Calculated elastic constant C11 and elastic constant C12 for crystals of space group P6_3/mmc

The table lists elastic constant C11 and elastic constant C12 for 13 crystals of space group P6_3/mmc, calculated with SevenNet-0 in SevenNet.

| crystal | C11 (GPa) | C12 (GPa) |
|---|---|---|
| InCuSe2 | 39 | 25.20 |
| Ta6In5 | 166 | 100.65 |
| VMo2N | 418 | 330.01 |
| Zr2TlC | 163 | 71.29 |
| KLiS2 | 36 | 14.07 |
| Zn3Al | 113 | 67.57 |
| BaZrS3 | 69 | 35.92 |
| Zr2InC | 172 | 88.25 |
| Zr2TeC | 190 | 74.87 |
| Al | 113 | 64.87 |
| BaTiTe3 | 40 | 31.91 |
| TiNi2Sb | 175 | 156.84 |
| Na2S | 53 | 62.70 |

Of all the entries, VMo2N reaches the highest elastic constant C12 and KLiS2 the lowest, with 330.01 GPa and 14.07 GPa respectively. Crystals with a higher elastic constant C12 tend to have a higher elastic constant C11 as well, though not in every case. The comparison of Ta6In5 with Zr2TeC runs against the tendency: the elastic constant C12 of Ta6In5 is higher (100.65 GPa against 74.87 GPa), whereas its elastic constant C11 is lower (166 GPa against 190 GPa).